## Calculated distance to the site's neighbours and maximum gap near the Fermi level for point defects in crystals that contain hafnium

The following table gives calculated values of distance to the site's neighbours and maximum gap near the Fermi level for 8 point defects in crystals that contain hafnium. All calculations used PBEsol and were run in VASP 6.6.1.

```
crystal     crystal structure                                         defect  mean distance to neighbours (Å)  max. gap near the Fermi level (eV)
ZrHfN2Cl2                   –              Te-doped, sheet, cell of 24 atoms                             3.24                                1.14
HfSnO4                   Cmmm                      F-doped, cell of 24 atoms                             2.25                                2.00
Hf3SnO8                  Immm                     Bi-doped, cell of 24 atoms                             2.20                                0.92
Sr2HfSnO6                C2/m                     Pb-doped, cell of 40 atoms                             2.14                                2.87
Ba3Hf2SnO9              P-3m1                      N-doped, cell of 30 atoms                             2.14                                2.97
HfTi3O8                  C2/m                                       8.33% Ga                             1.99                                2.04
HfSi2SnO8               I-4m2                     Al-doped, cell of 36 atoms                             1.74                                2.82
HfO2                 P4_2/nmc  25% Si, +3% biaxial strain in the (001) plane                             1.70                                3.76
```

A larger distance to the site's neighbours mostly goes with a smaller maximum gap near the Fermi level in this table. The trend does not hold for every pair. N-doped Ba3Hf2SnO9 has the larger distance to the site's neighbours (2.14 Å against 1.74 Å), yet its maximum gap near the Fermi level is larger than that of Al-doped HfSi2SnO8 (2.97 eV against 2.82 eV).